We calculate the ionisation energy, mean nearest-neighbour distance and minimum direct gap of 11 films with (110) faces with PBE+D4 in CP2K 2026.2, and the table below gives the results.

| crystal | crystal structure | film | ionisation energy (eV) | mean nearest-neighbour distance (Å) | minimum direct gap (eV) |
|---|---|---|---|---|---|
| KCl(110) | CsCl type | 8.1 Å | 5.4 | 3.26 | 4.14 |
| SrCaSbI(110) | P4/mmm | 13.2 Å | 3.6 | 3.18 | 0.38 |
| Cd3TeSe2(110) | – | 13 Å, Te at the surface | 5.2 | 2.66 | 0.92 |
| CdSe(110) | zinc blende | 4.3 Å | 5.8 | 2.60 | 1.96 |
| In5Sb2P3(110) | – | 10 Å, Sb at the surface | 4.1 | 2.58 | 0.34 |
| Cd3Se2S(110) | – | 13 Å, S at the surface | 5.8 | 2.58 | 1.14 |
| In5As2P3(110) | – | 10 Å, As at the surface | 4.7 | 2.55 | 0.92 |
| InP(110) | – | 10 Å, P at the surface | 5.1 | 2.54 | 1.09 |
| In5P3N2(110) | – | 10 Å, N at the surface | 4.8 | 2.35 | 0.22 |
| GaP(110) | zinc blende | 9.6 Å | 5.3 | 2.34 | 1.74 |
| CaSO4(110) | F-43m | 9.0 Å | 6.6 | 1.61 | 3.95 |

Crystals with a larger minimum direct gap mostly have a higher ionisation energy as well. The tendency does not hold for SrCaSbI(110) and In5P3N2(110). Although SrCaSbI(110) has the larger minimum direct gap of the two, 0.38 eV against 0.22 eV, its ionisation energy of 3.6 eV is lower than the 4.8 eV of In5P3N2(110). CaSO4(110) has the highest ionisation energy in the table, 6.6 eV, and SrCaSbI(110) has the lowest ionisation energy, 3.6 eV.